## Band gap, ionisation energy and electron affinity of films with (110) faces

The table below lists the band gap, ionisation energy and electron affinity of 9 films with (110) faces, all calculated with rSCAN in GPAW. The structures entering these calculations come from an earlier relaxation with r2SCAN.

```
crystal	crystal structure	film	band gap (eV)	ionisation energy (eV)	electron affinity (eV)
GaP(110)	zinc blende	5.8 Å	0.71	5.7	5.04
Al3As2N(110)	–	12 Å, N at the surface	0.22	4.8	4.56
Al3As2P(110)	–	12 Å, P at the surface	1.36	5.7	4.33
AlAs(110)	–	12 Å, As at the surface	1.37	5.7	4.30
Al3SbAs2(110)	–	12 Å, Sb at the surface	0.72	5.0	4.28
AgGaS2(110)	I-42d	12.0 Å	2.04	6.3	4.26
HgSe(110)	zinc blende	4.3 Å	1.39	5.6	4.23
NaLiSiH6(110)	F-43m	10.0 Å	2.27	5.1	2.79
SnC(110)	zinc blende	8.9 Å, H-capped	2.07	4.7	2.63
```

Crystals with a larger electron affinity tend to have a smaller band gap. Contrary to this tendency, GaP(110) has a larger electron affinity than Al3As2N(110) (5.04 eV against 4.56 eV), while its band gap is larger (0.71 eV against 0.22 eV).